The table below lists the minimum direct gaps I have calculated so far for 8 crystals of space group Fd-3m, using HSE06 in VASP 6.6.1. The starting point was a set of structures relaxed earlier with PBEsol. The mean atomic mass column is taken from the formulas and not from any of the runs.

```
crystal   minimum direct gap (eV)  mean atomic mass (u)
HfS2                        1.251                    81
CuReO4                      2.886                    52
La2Ti2O7                    4.363                    44
Sc2Sn2O7                    4.440                    40
KAlO2                       4.546                    25
RbAlO2                      5.077                    36
La2Zr2O7                    5.561                    52
La2Hf2O7                    5.974                    68
```

I find the largest minimum direct gap for La2Hf2O7, at 5.974 eV, and the smallest minimum direct gap for HfS2, at 1.251 eV. Knowing the mean atomic mass of a crystal here tells me little about its minimum direct gap. I split the table: the mean minimum direct gap is 5.299 eV for the 3 crystals that contain lanthanum and 3.640 eV for the remaining ones.